### Computed longitudinal speed of sound and Poisson's ratio for crystals of space group P-4m2

The following table gives calculated values of longitudinal speed of sound and Poisson's ratio for 7 crystals of space group P-4m2. The calculations were carried out in SIESTA at the PBE+D3 level.

| crystal | longitudinal speed of sound (km/s) | Poisson's ratio |
|---|---|---|
| CdHgS2 | 3.8 | 0.404 |
| MgHgS2 | 4.0 | 0.388 |
| HgCdTe2 | 3.2 | 0.371 |
| AlInAs2 | 4.8 | 0.280 |
| GaInP2 | 5.3 | 0.265 |
| GaAlSb2 | 4.5 | 0.253 |
| Ga2AsP | 5.3 | 0.240 |

Crystals with a higher Poisson's ratio tend to have a lower longitudinal speed of sound, although the trend is not strict. An exception to the trend appears when CdHgS2 is compared with HgCdTe2. The Poisson's ratio of CdHgS2, 0.404, is higher than that of HgCdTe2, 0.371, and still its longitudinal speed of sound is higher, 3.8 km/s against 3.2 km/s.